# Change in volume per atom, maximum gap near the Fermi level, substitution energy and distance to the site's neighbours in point defects in crystals that contain oxygen from calculations

For 9 point defects in crystals that contain oxygen, the change in volume per atom, maximum gap near the Fermi level, substitution energy and distance to the site's neighbours were calculated with r2SCAN+rVV10. The calculations were done in the unnamed plane-wave code. The table shows the results.

| crystal | crystal structure | defect | change in volume (%) | max. gap near the Fermi level (eV) | substitution energy (eV) | mean distance to neighbours (Å) |
|---|---|---|---|---|---|---|
| BaAl2O4 | P6_322 | S-doped, cell of 42 atoms | 4.3 | 4.3 | 3.51 | 2.228 |
| LiO | P6_3/mmc | Na-doped, cell of 72 atoms | 1.7 | 2.8 | 0.90 | 2.223 |
| In2O3 | R3m | Pb-doped, cell of 35 atoms | 1.4 | 0.7 | 2.58 | 2.136 |
| SnPb3O6 | R-3 | Bi-doped, cell of 40 atoms | 2.5 | 0.7 | 2.72 | 2.131 |
| In2Si2O7 | C2/m | Hf-doped, cell of 33 atoms | 1.2 | 3.5 | −3.44 | 2.088 |
| Mg2Al3GaO8 | R-3m | Ge-doped, cell of 28 atoms | 2.9 | 3.6 | 6.48 | 2.047 |
| LuScAl2O6 | P-3m1 | F-doped, cell of 30 atoms | 1.1 | 4.5 | 1.89 | 1.883 |
| Sr3V2O8 | R-3m | Ta-doped, cell of 26 atoms | 3.0 | 4.1 | −0.25 | 1.834 |
| LaNbO4 | I4_1/a | Ru-doped, cell of 48 atoms | 0.0 | 1.5 | 8.08 | 1.831 |

The substitution energy ranges from −3.44 eV for Hf-doped In2Si2O7 to 8.08 eV for Ru-doped LaNbO4. I could not find a clear trend between the maximum gap near the Fermi level and the substitution energy in this table. We consider only neutral defects. Each energy assumes that atoms are exchanged with the pure elements.